For 10 crystals that contain hafnium I calculated the volume per atom, effective electron mass and minimum direct gap with LDA, using SIESTA 5.4.2, and collected the results below.

```
crystal,structure,volume per atom (Å³),electron mass (mₑ),minimum direct gap (eV)
ZrHf3O8,P-4m2,10.65,0.9,4.25
Zr3HfO8,P-42m,10.74,0.8,4.12
ZrHfGe2O8,I-4,10.13,0.8,4.01
Sr2ZrHfO6,I4/m,13.21,0.6,3.86
HfAl2PbO6,P4/mmm,9.82,0.5,3.03
ZrHfPb2O6,R3m,13.99,0.3,2.84
HfPbO3,P4mm,13.73,0.3,2.52
HfTi2Pb3O9,Cmmm,12.46,0.7,2.07
ZrHfS4,P4/nbm,19.52,0.5,0.56
Zr3HfSe8,P-43m,22.96,0.2,0.40
```

Volume per atom and minimum direct gap tend to move in opposite directions here. The crystals with a larger volume per atom mostly show a smaller minimum direct gap. Zr3HfO8 and HfAl2PbO6 go against this. Zr3HfO8 has the larger volume per atom of the two (10.74 Å³ against 9.82 Å³), yet its minimum direct gap is larger: 4.12 eV against 3.03 eV. ZrHfPb2O6 and HfTi2Pb3O9 are another exception: ZrHfPb2O6 has the larger volume per atom (13.99 Å³ against 12.46 Å³), yet its minimum direct gap is larger (2.84 eV against 2.07 eV).